## Results for crystals of space group P4mm that contain silicon: formation energy and mean nearest-neighbour distance

The table lists formation energy and mean nearest-neighbour distance for 19 crystals of space group P4mm that contain silicon, calculated with PBEsol in VASP 6.6.1. Unlike the other quantities, the mean atomic mass requires no calculation of the crystal. It is fixed by the formula.

```
crystal      mean atomic mass (u)  formation energy (eV/atom)  mean nearest-neighbour distance (Å)
Ni2Pd2SiGe                  71.82                      -0.617                               2.3386
Ni3Pt2RuSi6                 69.65                      -0.564                               2.3443
CoPd2RuSi8                  49.79                      -0.395                               2.3880
CoIr2RuSi8                  64.09                      -0.495                               2.3921
CoIr3Si2Ge2                104.63                      -0.273                               2.4279
ZrNiSi2                     51.52                      -0.606                               2.4551
Pt2SiGe                    122.72                      -0.532                               2.4773
PdPtSiGe                   100.55                      -0.510                               2.4787
CdCoIrSi                    97.91                      -0.326                               2.4891
Co2AgPd2Si5                 57.90                      -0.266                               2.4958
YNbCu2Si4                   52.66                      -0.480                               2.5106
VWSi2Ge2                    72.70                      -0.290                               2.5820
Ta2Si3Ge                    86.46                      -0.435                               2.6856
MgIn2Si2                    62.02                       0.353                               2.6981
CaIn2Si2                    65.18                       0.050                               2.7767
EuIn2Si2                    87.55                      -0.013                               2.7901
SrIn2Si2                    74.69                       0.005                               2.8140
EuIn2SiGe                   96.46                      -0.094                               2.8242
BaIn2Si2                    84.63                      -0.030                               2.8530
```

- The data show a tendency for a larger mean nearest-neighbour distance to go with a higher formation energy.
- Compare YNbCu2Si4 (mean nearest-neighbour distance 2.5106 Å, formation energy -0.480 eV/atom) with CoIr3Si2Ge2 (mean nearest-neighbour distance 2.4279 Å, formation energy -0.273 eV/atom). Here the crystal with the larger mean nearest-neighbour distance has the lower formation energy.
- Another exception occurs for Pt2SiGe relative to CoPd2RuSi8. Mean nearest-neighbour distance: 2.4773 Å for Pt2SiGe, 2.3880 Å for CoPd2RuSi8, so the mean nearest-neighbour distance of Pt2SiGe is larger. Formation energy: -0.532 eV/atom for Pt2SiGe, -0.395 eV/atom for CoPd2RuSi8, so the formation energy of Pt2SiGe is lower.
- The formation energy falls step by step along MgIn2Si2 0.353 eV/atom, CaIn2Si2 0.050 eV/atom, SrIn2Si2 0.005 eV/atom, BaIn2Si2 -0.030 eV/atom, where only one element changes, each time to the element below it in the same group.